This table holds calculated values of maximum zone-centre phonon frequency without LO shift, minimum optical phonon frequency and volume per atom for 10 crystals that contain tantalum. The calculations used PET-MAD-S 1.6 and were run in UPET.

| crystal | structure | max. phonon at Γ, no LO shift (cm⁻¹) | min. optical phonon at Γ (cm⁻¹) | volume per atom (Å³) |
|---|---|---|---|---|
| Ta2Mo | Fmmm | 176.15 | 79.96 | 17.216 |
| Ta3AgPtW3 | Pmmm | 203.27 | 58.73 | 16.575 |
| Ti2TaNbRu4 | Pmmm | 272.99 | 103.04 | 15.302 |
| Ta3Nb3AsP5 | Cm | 387.44 | 104.71 | 16.108 |
| TaNbP2 | Cm | 455.51 | 90.33 | 15.946 |
| Ta2Nb2MoC5 | R-3m | 605.39 | 74.52 | 11.051 |
| Ta4V3C7 | R-3m | 664.08 | 61.66 | 10.203 |
| Sc2TaBiO8 | I-4 | 782.94 | -50.54 | 11.371 |
| Ta3Al3C5 | P6_3/mmc | 885.49 | -45.73 | 11.168 |
| Ta2NbPO10 | Amm2 | 1071.06 | -360.07 | 15.121 |

- Crystals with a larger volume per atom mostly have a lower maximum zone-centre phonon frequency without LO shift.
- An exception appears between Ta2NbPO10 (volume per atom 15.121 Å³, maximum zone-centre phonon frequency without LO shift 1071.06 cm⁻¹) and Ta2Nb2MoC5 (volume per atom 11.051 Å³, maximum zone-centre phonon frequency without LO shift 605.39 cm⁻¹). The volume per atom is larger for Ta2NbPO10, but its maximum zone-centre phonon frequency without LO shift is higher.
- Ta3Al3C5 and Ta4V3C7 do not follow the tendency either. Ta3Al3C5 reaches the larger volume per atom of the two (11.168 Å³ against 10.203 Å³), yet its maximum zone-centre phonon frequency without LO shift (885.49 cm⁻¹) is higher than that of Ta4V3C7 (664.08 cm⁻¹).
- Of all entries, Ta2Mo has the largest volume per atom, 17.216 Å³, and Ta4V3C7 the smallest, 10.203 Å³.

In the phonon table, imaginary frequencies are written as negative numbers. Their presence means that this form of the structure is not stable.